For 14 crystals of space group Cmmm that contain tungsten I calculated the formation energy, density and mean nearest-neighbour distance with PET-OMAD-S, using UPET, and collected the results in the table below. The mean atomic mass is listed for reference. It is fixed by the composition, not computed.

\begin{tabular}{lrrrr}
\hline
crystal & formation energy (eV/atom) & density (g/cm³) & mean atomic mass (u) & mean nearest-neighbour distance (Å) \\
\hline
TaWSi2Ge2 & -0.2754 & 10.716 & 94.4 & 2.67 \\
VW3 & -0.0413 & 16.592 & 150.6 & 2.65 \\
TaW & -0.0475 & 18.320 & 182.4 & 2.78 \\
TiW2 & -0.0363 & 14.740 & 138.5 & 2.68 \\
W2Si3Ge & -0.3238 & 10.547 & 87.4 & 2.60 \\
AlW & 0.0323 & 11.626 & 105.4 & 2.69 \\
W3MoSi8 & -0.4838 & 9.039 & 72.7 & 2.59 \\
TiW & -0.0107 & 12.316 & 115.9 & 2.71 \\
TaWGe4 & -0.1321 & 11.787 & 109.2 & 2.72 \\
TaW3 & -0.0337 & 18.863 & 183.1 & 2.73 \\
TiW3 & -0.0191 & 15.861 & 149.8 & 2.72 \\
VW & -0.0718 & 13.549 & 117.4 & 2.62 \\
NbW & -0.0211 & 13.921 & 138.4 & 2.77 \\
TaNbW12 & -0.0159 & 18.459 & 177.1 & 2.73 \\
\hline
\end{tabular}

Mean atomic mass and mean nearest-neighbour distance broadly move in the same direction in this set: a higher mean atomic mass tends to come with a larger mean nearest-neighbour distance. VW3 and TaWGe4 go against the trend. The mean atomic mass is higher for VW3 (150.6 u versus 109.2 u), but the mean nearest-neighbour distance of VW3 (2.65 Å) is smaller than that of TaWGe4 (2.72 Å). The series VW 2.62 Å, NbW 2.77 Å, TaW 2.78 Å swaps a single element for the next one down its group, and the mean nearest-neighbour distance increases every time. The mean nearest-neighbour distance ranges from 2.59 Å for W3MoSi8 up to 2.78 Å for TaW.